The following table holds maximum atomic spin moment and band gap of 8 crystals of space group R3, as computed with LDA in CP2K. The structures come from an earlier relaxation with PBE, a different method from the one used here. We take the mean atomic mass from the formula, not from the calculations.

```json
[
  {"crystal": "AlFeBi2O6", "max. spin moment of an atom (μB)": 4.087, "band gap (eV)": 0.99, "mean atomic mass (u)": 59.7},
  {"crystal": "Mn2BiSbO6", "max. spin moment of an atom (μB)": 3.973, "band gap (eV)": 0.00, "mean atomic mass (u)": 53.7},
  {"crystal": "GaFeSb2O6", "max. spin moment of an atom (μB)": 4.066, "band gap (eV)": 0.70, "mean atomic mass (u)": 46.5},
  {"crystal": "Mn3CoSi4", "max. spin moment of an atom (μB)": 0.745, "band gap (eV)": 0.00, "mean atomic mass (u)": 42.0},
  {"crystal": "GaFeSbAsO6", "max. spin moment of an atom (μB)": 4.053, "band gap (eV)": 0.50, "mean atomic mass (u)": 41.8},
  {"crystal": "Ti2MnCdO6", "max. spin moment of an atom (μB)": 4.624, "band gap (eV)": 1.35, "mean atomic mass (u)": 35.9},
  {"crystal": "ZrTiMn2O6", "max. spin moment of an atom (μB)": 4.704, "band gap (eV)": 1.22, "mean atomic mass (u)": 34.5},
  {"crystal": "MnCrO3", "max. spin moment of an atom (μB)": 4.253, "band gap (eV)": 0.00, "mean atomic mass (u)": 31.0}
]
```

The maximum atomic spin moment and the band gap tend to rise together here: a larger maximum atomic spin moment usually comes with a larger band gap. Not every pair follows the pattern. For MnCrO3 and GaFeSb2O6, the maximum atomic spin moments are 4.253 μB and 4.066 μB, so MnCrO3 has the larger maximum atomic spin moment, yet the band gaps are 0.00 eV and 0.70 eV, and the band gap of MnCrO3 is the smaller one. For the maximum atomic spin moment, ZrTiMn2O6 leads the table with 4.704 μB, and Mn3CoSi4 comes last with 0.745 μB. Calculations with LDA usually underestimate band gaps compared with measured ones.